# Degree of spin polarisation near the Fermi level and maximum atomic spin moment of crystals of three elements

Calculated with PBEsol in FLEUR MaX-R8.1: degree of spin polarisation near the Fermi level and maximum atomic spin moment for 8 crystals of three elements. Relaxation of the structures was done earlier, with PBE.

```
crystal           degree of spin polarisation (%)  max. spin moment of an atom (μB)
FeCo2Ni (R-3m)                               67.2                              2.46
Fe2Co2Ni (C2/m)                              62.1                              2.61
Co3NiB2 (Fmm2)                               52.5                              0.89
CoPd3B2 (Fmm2)                               30.7                              1.16
MnFe6Co (P4/mmm)                             29.6                              2.33
NiAgRu (Fmm2)                                19.1                              0.55
Co3RuSi4 (R3)                                15.8                              0.12
Zr2Co3Os (R-3m)                               7.1                              0.31
```

On the whole, maximum atomic spin moment follows degree of spin polarisation near the Fermi level: the higher the degree of spin polarisation near the Fermi level, the larger the maximum atomic spin moment, with exceptions. Compare Co3NiB2 and MnFe6Co. Co3NiB2 has a higher degree of spin polarisation near the Fermi level (52.5 % vs 29.6 %), but its maximum atomic spin moment is smaller: 0.89 μB vs 2.33 μB.